Chromium-doped crystals that contain selenium: change in volume per atom, maximum atomic spin moment and substitution energy

The table below gives the change in volume per atom, maximum atomic spin moment and substitution energy of 6 chromium-doped crystals that contain selenium, which I calculated with rev-vdW-DF2 in VASP 6.6.1.

```
crystal    crystal structure                      defect  change in volume (%)  max. spin moment of an atom (μB)  substitution energy (eV)
PtSe2              CdI2 type  Cr-doped, cell of 27 atoms                 0.340                               2.7                      −0.1
Pt3Se5S                 P3m1  Cr-doped, cell of 36 atoms                −0.124                               2.8                      −0.4
NbWTe2Se2              P-6m2  Cr-doped, cell of 24 atoms                −0.674                               0.4                       0.1
TaPtSe4                P-3m1  Cr-doped, cell of 24 atoms                −1.706                               2.7                      −0.2
GeSe2              CdI2 type  Cr-doped, cell of 27 atoms                −3.570                               2.4                      −0.9
PtSnSe4                P-3m1  Cr-doped, cell of 24 atoms                −4.034                               2.7                      −0.5
```

As a rule, a larger change in volume per atom goes with a higher substitution energy in this table, with some exceptions. The tendency does not hold for Cr-doped PtSe2 and Cr-doped NbWTe2Se2. Although Cr-doped PtSe2 has the larger change in volume per atom, 0.340 % compared with −0.674 %, its substitution energy of −0.1 eV is lower than the 0.1 eV of Cr-doped NbWTe2Se2. Cr-doped NbWTe2Se2 has the highest substitution energy in the table, at 0.1 eV, and Cr-doped GeSe2 the lowest, at −0.9 eV. I treat the defects as neutral and give their energies for atoms exchanged with the pure elements.